This table reports calculated density and volume per atom for 12 crystals that contain beryllium. The calculations were made with PBE in the unnamed plane-wave code. The mean atomic mass follows directly from the formula and does not depend on the calculations.

\begin{tabular}{lrrrr}
\hline
crystal & structure & mean atomic mass (u) & density (g/cm³) & volume per atom (Å³) \\
\hline
Be2C & antifluorite & 10.0 & 2.5 & 6.8 \\
BeC3 & R-3m & 11.3 & 1.5 & 12.4 \\
BeAl & P4/mmm & 18.0 & 2.4 & 12.6 \\
Be3CdF & P4/mmm & 31.7 & 3.8 & 13.9 \\
Be2Hg & R3m & 72.9 & 8.6 & 14.0 \\
BeS & Pbam & 20.5 & 2.3 & 14.8 \\
Be2Al5 & P4/mmm & 21.8 & 2.3 & 15.8 \\
ZnBe3Te4 & I4/mmm & 75.4 & 6.1 & 20.6 \\
BeI & CsCl type & 68.0 & 5.1 & 22.0 \\
BeSe4 & P4/mmm & 65.0 & 4.7 & 23.1 \\
Be3Te4 & P6\_3/m & 76.8 & 4.6 & 27.8 \\
K2Be2Pt & P4mm & 58.3 & 3.0 & 32.7 \\
\hline
\end{tabular}

Crystals with a higher mean atomic mass mostly have a higher density as well. Compared with Be2C, BeS has a higher mean atomic mass, 20.5 u against 10.0 u. Its density, however, is lower: 2.3 g/cm³ for BeS and 2.5 g/cm³ for Be2C.

The lower density of BeS despite its heavier atoms follows from the space they occupy: the volume per atom is 14.8 Å³ for BeS and 6.8 Å³ for Be2C. Be2Hg has the highest density in the table, at 8.6 g/cm³, while BeC3 has the lowest, at 1.5 g/cm³.